### Point defects in crystals that contain zinc compared by change in volume per atom, distance to the site's neighbours and substitution energy

The values below are calculated with PET-OMat-S+D3(BJ) in UPET and cover the change in volume per atom, distance to the site's neighbours and substitution energy of 8 point defects in crystals that contain zinc.

| crystal | crystal structure | defect | change in volume (%) | mean distance to neighbours (Å) | substitution energy (eV) |
|---|---|---|---|---|---|
| ScZnInO4 | R3m | Si-doped, cell of 28 atoms | −3.708 | 1.880 | −0.5 |
| ZnSnP2 | I-42d | V-doped, cell of 32 atoms | −1.564 | 2.323 | 0.8 |
| Cu2ZnSnS4 | I-4 | Nb-doped, cell of 32 atoms | −0.814 | 2.341 | −0.5 |
| ZnCdHgS3 | C2 | Ga-doped, cell of 24 atoms | −0.017 | 2.346 | 0.3 |
| ZnTe | zinc blende | Sb-doped, cell of 32 atoms | 0.056 | 2.557 | 1.3 |
| MgZnTe2 | P-4m2 | Cl-doped, cell of 32 atoms | 0.166 | 2.879 | −0.6 |
| Zn2SeS | R3m | Cl-doped, cell of 32 atoms | 1.399 | 2.597 | 0.7 |
| Zn2In2S5 | R3m | Br-doped, cell of 36 atoms | 1.446 | 2.430 | 0.1 |

A larger distance to the site's neighbours largely goes together with a larger change in volume per atom, though not for every pair of crystals. Cl-doped MgZnTe2 departs from this trend: its distance to the site's neighbours is larger than that of Br-doped Zn2In2S5 (2.879 Å against 2.430 Å), yet its change in volume per atom is smaller (0.166 % against 1.446 %). The distance to the site's neighbours ranges from 1.880 Å for Si-doped ScZnInO4 to 2.879 Å for Cl-doped MgZnTe2. All defects are neutral, and their energies refer to atoms exchanged with the pure elements.